**The minimum direct gap and effective electron mass of crystals that contain hafnium**

In this section we turn to 10 crystals that contain hafnium, whose minimum direct gap and effective electron mass were calculated with vdW-DF-cx using SIESTA and are set out in the table below. The crystal structures used here had been relaxed beforehand with PBE.

```
crystal     structure  minimum direct gap (eV)  electron mass (mₑ)
Hf5SnN8         F-43m                    0.795               0.361
ZrHfCd2O6        I4/m                    1.174               0.274
HfTiCd2O6        I4/m                    1.431               0.289
HfSnPb2O6        Pmm2                    2.023               0.422
ZrHfSiO6         P3m1                    2.375               1.514
Hf2In2O7         C2/m                    2.532               0.472
SrHfSnPbO6       Pmmm                    3.163               0.461
Ba2SrHf3O9       Cmmm                    3.773               0.463
BaCaHf2O6      P4/mmm                    3.855               0.480
Zr3HfO8          Pmm2                    4.118               0.819
```

The largest effective electron mass in the table belongs to ZrHfSiO6 and the smallest to ZrHfCd2O6, the two values being 1.514 mₑ and 0.274 mₑ. The minimum direct gap broadly follows the effective electron mass, so that crystals whose effective electron mass is larger tend to have a minimum direct gap that is larger too. A departure from this tendency is seen for ZrHfSiO6 and Ba2SrHf3O9. Of the two, ZrHfSiO6 has the larger effective electron mass, 1.514 mₑ compared with 0.463 mₑ, whereas its minimum direct gap, 2.375 eV, is smaller than the 3.773 eV of Ba2SrHf3O9. Among the 3 crystals that contain zirconium, the effective electron mass is 0.869 mₑ on average, while the remaining crystals give a mean of 0.421 mₑ.